# Computed values of minimum direct gaps for crystals that contain phosphorus

For 11 crystals that contain phosphorus, the minimum direct gaps were calculated with r2SCAN using VASP. The results are collected in the following table. The geometries were not relaxed in these calculations but taken from an earlier relaxation with rev-vdW-DF2. Unlike the other columns, the mean atomic mass is not obtained from the calculations but from the composition.

```json
[
  {"crystal": "NaPO3 (R3m)", "mean atomic mass (u)": 20.39, "minimum direct gap (eV)": 3.68},
  {"crystal": "VPb3PO8 (R3m)", "mean atomic mass (u)": 63.96, "minimum direct gap (eV)": 3.53},
  {"crystal": "NbPb3PO8 (R3m)", "mean atomic mass (u)": 67.19, "minimum direct gap (eV)": 3.34},
  {"crystal": "TaPb3PO8 (R3m)", "mean atomic mass (u)": 73.96, "minimum direct gap (eV)": 3.33},
  {"crystal": "CdSnP2S6 (R-3)", "mean atomic mass (u)": 48.54, "minimum direct gap (eV)": 1.74},
  {"crystal": "GaB5P2N4 (Cm)", "mean atomic mass (u)": 20.15, "minimum direct gap (eV)": 1.70},
  {"crystal": "MnPSe3 (C2/m)", "mean atomic mass (u)": 64.56, "minimum direct gap (eV)": 1.37},
  {"crystal": "SiPbP2 (R3m)", "mean atomic mass (u)": 74.31, "minimum direct gap (eV)": 1.22},
  {"crystal": "PtSnP2Se6 (C2)", "mean atomic mass (u)": 84.96, "minimum direct gap (eV)": 0.88},
  {"crystal": "GePbAsP (R3m)", "mean atomic mass (u)": 96.43, "minimum direct gap (eV)": 0.66},
  {"crystal": "GePbP2 (R3m)", "mean atomic mass (u)": 85.44, "minimum direct gap (eV)": 0.57}
]
```

The minimum direct gap ranges from 0.57 eV for GePbP2 to 3.68 eV for NaPO3. Crystals with a higher mean atomic mass tend to have a smaller minimum direct gap.

The tendency does not hold for VPb3PO8 and GaB5P2N4. Although the mean atomic mass of VPb3PO8 is higher (63.96 u, compared with 20.15 u), its minimum direct gap of 3.53 eV is larger than the 1.70 eV of GaB5P2N4. The 4 crystals that contain oxygen have a mean minimum direct gap of 3.47 eV, the remaining ones a mean of 1.16 eV. Along VPb3PO8 3.53 eV, NbPb3PO8 3.34 eV, TaPb3PO8 3.33 eV, where a single element moves down its group, each step brings a smaller value of the minimum direct gap. For TaPb3PO8 and SiPbP2 the mean atomic mass is 73.96 u and 74.31 u, nearly equal, whereas the minimum direct gap is clearly different, 3.33 eV and 1.22 eV.